For 8 crystals of space group I-42m, the volume per atom and effective electron mass were calculated in VASP with r2SCAN, and the table collects the results.

\begin{tabular}{lrr}
\hline
crystal & volume per atom (Å³) & electron mass (mₑ) \\
\hline
Mn2GaAgSe4 & 25.20 & 0.1 \\
HfSn3O8 & 11.35 & 0.3 \\
Zn2AgBO4 & 10.43 & 0.3 \\
Be3HgO4 & 9.05 & 0.3 \\
Li3PO4 & 9.49 & 0.6 \\
Al2SnPbO6 & 10.55 & 0.7 \\
Cs3TaO8 & 19.13 & 1.2 \\
Na3TaO8 & 12.16 & 1.7 \\
\hline
\end{tabular}

Na3TaO8 had the largest effective electron mass, 1.7 mₑ, and Mn2GaAgSe4 the smallest, 0.1 mₑ. In this set, the volume per atom did not follow the effective electron mass in any recognisable pattern.